### Computed gap between filled and empty levels, maximum shift of a host atom and defect formation energy for point defects in crystals that contain oxygen

The table lists the gap between filled and empty levels, maximum shift of a host atom and defect formation energy of 7 point defects in crystals that contain oxygen, calculated with r2SCAN+D3(BJ) in the unnamed code.

\begin{tabular}{lrrrrr}
\hline
crystal & crystal structure & defect & gap between filled and empty levels (eV) & max. shift of a host atom (Å) & defect formation energy (eV) \\
\hline
Th2SiGeO8 & I-4m2 & O interstitial, cell of 49 atoms & 5.0 & 0.97 & 1.41 \\
LaYO3 & R32 & La-on-Y antisite, cell of 40 atoms & 4.4 & 0.17 & 0.51 \\
K3NbO8 & I-42m & O vacancy (3-fold site), cell of 23 atoms & 3.2 & 0.80 & -0.06 \\
AgCNO & Cmcm & Ag interstitial, cell of 33 atoms & 0.0 & 1.48 & 2.09 \\
Ga4InCu3O8 & Pmm2 & Cu vacancy (site 2 of 3), cell of 31 atoms & 0.0 & 0.53 & 0.56 \\
NaLiNb2O6 & R3 & Nb-on-Na antisite, cell of 40 atoms & 0.0 & 0.37 & 2.38 \\
LaGaSe2O & Pca2\_1 & Li interstitial, cell of 41 atoms & 0.0 & 0.41 & -0.31 \\
\hline
\end{tabular}

Of all entries, the Nb-on-Na antisite in NaLiNb2O6 has the highest defect formation energy, at 2.38 eV, and the Li interstitial in LaGaSe2O the lowest defect formation energy, at -0.31 eV. The values of defect formation energy scatter without a clear dependence on maximum shift of a host atom. Each defect is neutral, and its energy assumes that atoms are exchanged with the pure elements.